# Computed electron affinity and ionisation energy across films with (010) faces that contain arsenic

For 11 films with (010) faces that contain arsenic, electron affinity and ionisation energy were computed with GPAW at the PBEsol level and are collected below.

```
crystal           crystal structure                     film  electron affinity (eV)  ionisation energy (eV)
Al3InAs4(010)                    Cm                    6.1 Å                    4.99                    5.29
AlIn2As3(010)                  Imm2                   18.9 Å                    4.23                    4.97
Al5As3P2(010)                    Cm                    7.9 Å                    4.40                    5.54
In3As2P(010)                   Imm2                   19.2 Å                    4.39                    4.90
AlIn2Sb2As(010)                Imm2                   19.9 Å                    4.25                    4.61
Ga3SbAs2(010)                    Cc                   10.7 Å                    4.00                    4.77
Al2BAs3(010)                      –  11 Å, As at the surface                    3.97                    4.54
BaGa2As2(010)                P2_1/c                    4.9 Å                    2.94                    3.49
Al3Ga2InAs6(010)                 Cm                    6.1 Å                    5.01                    5.27
Ga5InAs6(010)                    Cm                    6.1 Å                    4.87                    5.07
Al4Sb3As(010)                    Cm                    8.6 Å                    4.27                    5.01
```

A larger electron affinity mostly goes with a higher ionisation energy, though not in every case. For Al3Ga2InAs6(010) and Al5As3P2(010), the trend is reversed: 5.01 eV against 4.40 eV in electron affinity, but 5.27 eV against 5.54 eV in ionisation energy, so the ionisation energy of Al3Ga2InAs6(010) is lower. Across the set, electron affinity spans 2.94 eV (BaGa2As2(010)) to 5.01 eV (Al3Ga2InAs6(010)).